Listed below are the change in volume per atom and distance to the site's neighbours of 7 point defects in crystals that contain arsenic, as calculated with PBE using GPAW 26.7.0.

| crystal | crystal structure | defect | change in volume (%) | mean distance to neighbours (Å) |
|---|---|---|---|---|
| Al5Sb2As3 | C2 | Te-doped, cell of 30 atoms | 0.30 | 2.7596 |
| GaIn2As3 | P3m1 | Pb-doped, cell of 36 atoms | 2.10 | 2.8226 |
| Al3In3As5P | P3m1 | Zn-doped, cell of 36 atoms | -0.30 | 2.5040 |
| InAs | zinc blende | 6.25% Mg | -0.55 | 2.6237 |
| GaInSbAs | P3m1 | 25% Sn | 1.49 | 2.7832 |
| GaIn5As6 | Pm | 16.7% Se | 3.04 | 2.7696 |
| AlGa5As6 | P3m1 | Ge-doped, cell of 36 atoms | 0.95 | 2.5325 |

The changes in volume per atom and distances to the site's neighbours in the table are broadly correlated: crystals with a larger change in volume per atom mostly show a larger distance to the site's neighbours. This trend is not followed by Zn-doped Al3In3As5P and InAs with 6.25% Mg. For Zn-doped Al3In3As5P, the change in volume per atom is -0.30 % and the distance to the site's neighbours is 2.5040 Å, while for InAs with 6.25% Mg they are -0.55 % and 2.6237 Å. Thus the change in volume per atom of Zn-doped Al3In3As5P is larger, but its distance to the site's neighbours is smaller.